The table below lists the maximum atomic spin moment and density of states near the Fermi level of 18 point defects in crystals that contain cobalt, calculated with r2SCAN in the unnamed code. The crystal structures had previously been relaxed with PBEsol.

\begin{tabular}{lrrrr}
\hline
crystal & crystal structure & defect & max. spin moment of an atom (μB) & DOS within 0.4 eV of the Fermi level (states/eV per atom) \\
\hline
LaTbCo4 & F-43m & Y-doped, cell of 24 atoms & 5.84 & 1.14 \\
MnCo3O4 & Cmmm & N-doped, cell of 24 atoms & 3.77 & 0.50 \\
MnCoSb6 & C2/m & Sb vacancy (site 1 of 4), cell of 31 atoms & 3.66 & 0.34 \\
MnCo2Si & Heusler & In-doped, cell of 32 atoms & 3.12 & 0.31 \\
FeCo & CsCl type & Cr-doped, cell of 32 atoms & 3.04 & 0.37 \\
Co3Ni4Sn4 & P3m1 & 6.25\% Fe & 3.00 & 0.63 \\
Fe8Co3Ni & Pm-3m & Fe-on-Co antisite, cell of 24 atoms & 2.99 & 0.59 \\
Fe8Co5Ni3 & Cmmm & Ga-doped, cell of 32 atoms & 2.83 & 0.78 \\
Mn2Co2N & Cmmm & H-doped, cell of 25 atoms & 2.61 & 0.55 \\
CoRh & WC type & Ni-doped, cell of 36 atoms & 2.17 & 0.83 \\
CoAg & R-3m & Ni-doped, cell of 32 atoms & 2.02 & 0.65 \\
LiCo2 & P6\_3/mmc & 12.5\% Ni & 1.95 & 0.73 \\
Co & hcp & Pd-doped, cell of 36 atoms & 1.87 & 0.80 \\
FeCoB2 & Pmn2\_1 & Co-on-Fe antisite, cell of 32 atoms & 1.72 & 0.46 \\
CoNiB & Ima2 & O interstitial, cell of 25 atoms & 1.11 & 0.65 \\
Co3Ru2Si5 & P4/mmm & Si vacancy (site 1 of 3), cell of 39 atoms & 0.97 & 0.25 \\
AlCo & C2/m & Al-on-Co antisite, cell of 36 atoms & 0.93 & 0.54 \\
Co3W & P6\_3/mmc & N interstitial, cell of 25 atoms & 0.82 & 0.66 \\
\hline
\end{tabular}

Within this set, the density of states near the Fermi level does not vary in any consistent way with the maximum atomic spin moment. For the 4 crystals that contain manganese, the mean density of states near the Fermi level amounts to 0.43 states/eV per atom. The remaining crystals average 0.65 states/eV per atom. The density of states near the Fermi level is highest for Y-doped LaTbCo4 (1.14 states/eV per atom) and lowest for the Si vacancy in Co3Ru2Si5 (0.25 states/eV per atom).